## On the minimum direct gaps of crystals of space group R3m

Calculations with HSE06@PBE in GPAW gave the minimum direct gaps listed here for 15 crystals of space group R3m. Structural relaxation had been done separately, with PBE. The mean atomic mass needed no calculation beyond the formula.

```
crystal       minimum direct gap (eV)  mean atomic mass (u)
GeSnTe2                           0.8                   112
CdPbSeS                           1.4                   108
K4ZnBiAs                          1.0                    72
Cs2GaTlCl3F3                      2.6                    70
SrZrHfPbO6                        5.5                    66
SrCaPt3O8                         2.6                    65
CsGeCl3                           2.8                    62
MgZnSe2                           2.5                    62
AlBAs2                            1.2                    47
SiSnC2                            3.1                    43
Mg2SeS                            3.5                    40
AlInO3                            3.9                    38
Si4GePbN8                         2.1                    36
AlAsO3                            5.8                    30
MgAl2O4                           6.2                    20
```

At the top of the range in minimum direct gap stood MgAl2O4 with 6.2 eV, and at the bottom GeSnTe2 with 0.8 eV. Crystals with a larger minimum direct gap mostly had a lower mean atomic mass.

A counterexample was SrZrHfPbO6 compared with Si4GePbN8. Its minimum direct gap of 5.5 eV exceeded the 2.1 eV of Si4GePbN8, but its mean atomic mass of 66 u was higher than the 36 u of Si4GePbN8. For the crystals that contain oxygen, 5 in all, the mean minimum direct gap came to 4.8 eV. The others averaged 2.1 eV.